The table below gives calculated mean nearest-neighbour distance, lattice parameter c and density for 6 crystals with the rutile structure, obtained with PET-MAD-S 1.6+D3(BJ) as implemented in UPET. Unlike the other columns, the mean atomic mass comes straight from the composition and involves no calculation of the crystal.

| crystal | mean atomic mass (u) | mean nearest-neighbour distance (Å) | c (Å) | density (g/cm³) |
|---|---|---|---|---|
| MgBr2 | 61.37 | 2.64 | 3.93 | 3.9 |
| CdF2 | 50.14 | 2.20 | 3.52 | 5.5 |
| HgF2 | 79.53 | 2.05 | 4.21 | 7.9 |
| TiO2 | 26.62 | 1.94 | 2.95 | 4.3 |
| GeO2 | 34.88 | 1.87 | 2.87 | 6.3 |
| CS2 | 25.38 | 1.55 | 5.58 | 1.6 |

- The values of mean nearest-neighbour distance span from 1.55 Å (CS2) up to 2.64 Å (MgBr2).
- On the whole, mean atomic mass and mean nearest-neighbour distance rise together: where the mean atomic mass is higher, the mean nearest-neighbour distance tends to be larger as well.
- HgF2 and MgBr2 go against this tendency. The mean atomic mass of HgF2 is higher (79.53 u compared with 61.37 u), but its mean nearest-neighbour distance, at 2.05 Å, is smaller than the 2.64 Å of MgBr2.